Set: 15 crystals of two elements. Quantities: mean nearest-neighbour distance and maximum atomic spin moment. Source: LDA calculations in SIESTA.

| crystal | structure | mean nearest-neighbour distance (Å) | max. spin moment of an atom (μB) |
|---|---|---|---|
| VO2 | P4_2/mnm | 1.8911 | 0.799 |
| FeP | I4/mmm | 2.2803 | 1.214 |
| V3S4 | C2/m | 2.3144 | 1.179 |
| CoSi | CsCl type | 2.3653 | 0.181 |
| Co5Cu | C2/m | 2.3977 | 1.499 |
| FeNi | Pmm2 | 2.4266 | 2.457 |
| CoCu | WC type | 2.4285 | 1.416 |
| CrAs | NiAs type | 2.4679 | 2.273 |
| CoIr | P4/mmm | 2.5415 | 0.630 |
| TaCo | CsCl type | 2.5940 | 0.255 |
| TaFe | CsCl type | 2.5954 | 0.931 |
| FeW3 | Fm-3m | 2.6502 | 1.764 |
| CrSb | NiAs type | 2.6759 | 2.708 |
| HfCu | CsCl type | 2.7272 | 0.000 |
| CoPb | CsCl type | 2.7809 | 0.789 |

- Top of the range in maximum atomic spin moment: CrSb, 2.708 μB. Bottom: HfCu, 0.000 μB.
- The maximum atomic spin moment gives no useful guide to the mean nearest-neighbour distance for these crystals.
- Maximum atomic spin moment: 0.799 μB for VO2, 0.789 μB for CoPb. Mean nearest-neighbour distance: 1.8911 Å and 2.7809 Å. Close in the first, clearly apart in the second.